Below are bulk modulus and elastic constant C13 of 15 crystals of space group P3m1. All values were calculated with PBEsol using CP2K.

\begin{tabular}{lrr}
\hline
crystal & bulk modulus (GPa) & C13 (GPa) \\
\hline
AlAgTe2 & 56 & 40 \\
Al3SbAs2 & 61 & 32 \\
SiPb3 & 34 & 28 \\
Hg4TeSe2S & 48 & 35 \\
TiSiC2 & 179 & 134 \\
RuWN2 & 292 & 259 \\
SrAlGeH & 50 & 20 \\
In3SbAs2 & 49 & 28 \\
ZnSnN2 & 129 & 70 \\
GaIn2AsP2 & 65 & 37 \\
CdGeSbN & 62 & 30 \\
LuYO3 & 160 & 107 \\
Zn4TeSeS2 & 65 & 39 \\
Hg4Se3S & 51 & 37 \\
Al2InN3 & 166 & 84 \\
\hline
\end{tabular}

Of all entries, RuWN2 reaches the highest bulk modulus (292 GPa), while SiPb3 has the lowest (34 GPa). As a rule, the entries with higher elastic constants C13 also show higher bulk moduli. Counterexample: Hg4Se3S, elastic constant C13 37 GPa, bulk modulus 51 GPa, against CdGeSbN, elastic constant C13 30 GPa, bulk modulus 62 GPa. The elastic constant C13 is higher for Hg4Se3S, the bulk modulus lower. Likewise, AlAgTe2 has a higher elastic constant C13 than GaIn2AsP2, with 40 GPa against 37 GPa, but a lower bulk modulus, with 56 GPa against 65 GPa. Averaged over the 4 crystals that contain nitrogen, the bulk modulus is 162 GPa. The remaining entries average 74 GPa.